**Sulfur vacancies: defect formation energy and gap between filled and empty levels**

Calculations with PBEsol, performed in the unnamed code, provide the defect formation energy and gap between filled and empty levels of the 7 sulfur vacancies tabulated below.

| crystal | crystal structure | defect | defect formation energy (eV) | gap between filled and empty levels (eV) |
|---|---|---|---|---|
| ScInCS | P3m1 | S vacancy, cell of 35 atoms | 3.75 | 0.865 |
| ZnGa2S4 | I-4 | S vacancy, cell of 34 atoms | 2.66 | 2.224 |
| Zn2SeS | P3m1 | S vacancy, cell of 35 atoms | 3.82 | 1.489 |
| Zn3CdSe2S2 | Cm | S vacancy (next to 3 Cd and 1 Zn), +2.4% biaxial strain in the (11-20) plane, cell of 31 atoms | 2.69 | 1.120 |
| Ge2SeS | – | S vacancy, sheet, cell of 35 atoms | 2.14 | 0.580 |
| Zn5Se2S3 | R3m | S vacancy (site 1 of 3), cell of 29 atoms | 3.67 | 1.549 |
| W4SeS7 | – | S vacancy (site 2 of 3), sheet, cell of 35 atoms | 3.08 | 1.366 |

Comparing the columns for gap between filled and empty levels and defect formation energy reveals no consistent trend.